Calculations with rev-vdW-DF2 in VASP 6.6.1 give the degree of spin polarisation near the Fermi level and density of the 8 crystals that contain sulfur listed in the table below. One column stands apart: the mean atomic mass is fixed by the formula and is not a result of the calculations.

```
crystal,degree of spin polarisation (%),mean atomic mass (u),density (g/cm³)
TiCrS4 (P2/m),68.68,38.02,3.58
FeSnS3 (R3m),60.52,54.15,4.81
Mn2P2Te3S3 (Cm),45.92,65.08,4.57
FeAsSO2 (Pmm2),28.83,38.96,4.53
Co2SeS (P4mm),24.53,57.22,5.81
FeBiSO2 (Pmm2),18.51,65.78,7.17
FeSbSO2 (Pmm2),7.47,48.33,5.34
MnGeSeS (Pmn2_1),6.51,59.65,5.00
```

On the whole, the density is lower where the degree of spin polarisation near the Fermi level is higher. This is a tendency, not a strict law. The tendency does not hold for FeSnS3 and FeAsSO2. Here the crystal with the higher degree of spin polarisation near the Fermi level, FeSnS3 (60.52 % against 28.83 %), has the higher density: 4.81 g/cm³ against 4.53 g/cm³. Along the series FeAsSO2 28.83 %, FeSbSO2 7.47 %, FeBiSO2 18.51 %, in which a single element moves down its group, the degree of spin polarisation near the Fermi level does not change monotonically.